# Crystals of space group P4/mmm that contain iodine: calculated volume per atom and density

The volume per atom and density of 9 crystals of space group P4/mmm that contain iodine were determined by PET-OMAD-S calculations in UPET and are presented below. Values of the mean atomic mass follow from the formula of each crystal and are not calculation results.

```
crystal,volume per atom (Å³),density (g/cm³),mean atomic mass (u)
CsSnI2Br,43.2,4.501,117
Cs2NaInI6,43.7,4.423,117
CsNaI2,47.0,3.620,102
CsGeIBr2,35.0,4.665,98
Na2IBr,29.7,3.533,63
K2ICl,37.4,2.667,60
Na2ICl,28.1,3.078,52
Li2ICl,21.5,3.399,44
Li2HI,20.0,2.939,35
```

A higher mean atomic mass is, for the most part, accompanied by a larger volume per atom. A counterexample is given by CsSnI2Br and CsNaI2. With a mean atomic mass of 117 u, CsSnI2Br exceeds CsNaI2 (102 u) in this respect, but its volume per atom, 43.2 Å³, is smaller than the 47.0 Å³ found for CsNaI2. The volume per atom ranges from 20.0 Å³ for Li2HI to 47.0 Å³ for CsNaI2. Substitution down a single group, as in Li2ICl 21.5 Å³, Na2ICl 28.1 Å³, K2ICl 37.4 Å³, raises the volume per atom at each step. The present calculations do not address whether each of these crystals can be prepared, and certain of them are purely hypothetical.